Table of shear modulus and longitudinal speed of sound for crystals that contain oxygen

Below are 6 crystals that contain oxygen with their shear modulus and longitudinal speed of sound. The values come from SevenNet-l3i5 calculations run in SevenNet.

\begin{tabular}{lrrr}
\hline
crystal & structure & shear modulus (GPa) & longitudinal speed of sound (km/s) \\
\hline
MgZnGa4O8 & F-43m & 70.7 & 6.9 \\
BaGeO3 & cubic perovskite & 100.5 & 6.4 \\
ZnO & P6\_3mc & 39.4 & 5.9 \\
LiTaNbAgO6 & R3 & 34.6 & 4.5 \\
Sn2SeO3 & R-3m & 34.1 & 4.4 \\
Mg4VO5 & I4/m & 84.8 & 8.1 \\
\hline
\end{tabular}

The longitudinal speed of sound mostly follows the shear modulus. A higher shear modulus usually comes with a higher longitudinal speed of sound. BaGeO3 and MgZnGa4O8 go against this. Although BaGeO3 has the higher shear modulus of the two (100.5 GPa and 70.7 GPa), its longitudinal speed of sound of 6.4 km/s is lower than the 6.9 km/s of MgZnGa4O8. The shear modulus is highest for BaGeO3, at 100.5 GPa, and lowest for Sn2SeO3, at 34.1 GPa.